For 12 crystals that contain oxygen, the mean nearest-neighbour distance, density and band gap were calculated with PBEsol using VASP 6.6.1, and the results are collected in the following table.

| crystal | structure | mean nearest-neighbour distance (Å) | density (g/cm³) | band gap (eV) |
|---|---|---|---|---|
| K2ZnS2O6 | R-3m | 1.8386 | 3.384 | 4.032 |
| BaZr3Pb2O9 | Amm2 | 2.1406 | 7.370 | 3.185 |
| SiBi12O20 | I23 | 2.0467 | 9.301 | 2.343 |
| NaTa2AgO6 | Amm2 | 2.1338 | 7.926 | 2.116 |
| MgZnGeO4 | Cm | 1.8137 | 4.516 | 1.427 |
| LaTiNO2 | Imma | 2.0664 | 6.441 | 0.933 |
| Ca2Cu3O5 | Immm | 2.0242 | 5.245 | 0.000 |
| NaLiMo2O4 | C2/m | 2.0896 | 6.047 | 0.000 |
| Ag2O | antifluorite | 2.4473 | 8.526 | 0.000 |
| NbSnO4 | P-4m2 | 2.1043 | 7.121 | 0.000 |
| Mg2ZnCuO4 | P-6m2 | 2.0143 | 4.545 | 0.000 |
| InFe4AgO8 | F-43m | 2.0286 | 5.940 | 0.000 |

On the whole, a higher density goes with a larger mean nearest-neighbour distance in this table. Compared with BaZr3Pb2O9, SiBi12O20 has the higher density (9.301 g/cm³ against 7.370 g/cm³). Even so, its mean nearest-neighbour distance is smaller: 2.0467 Å against 2.1406 Å.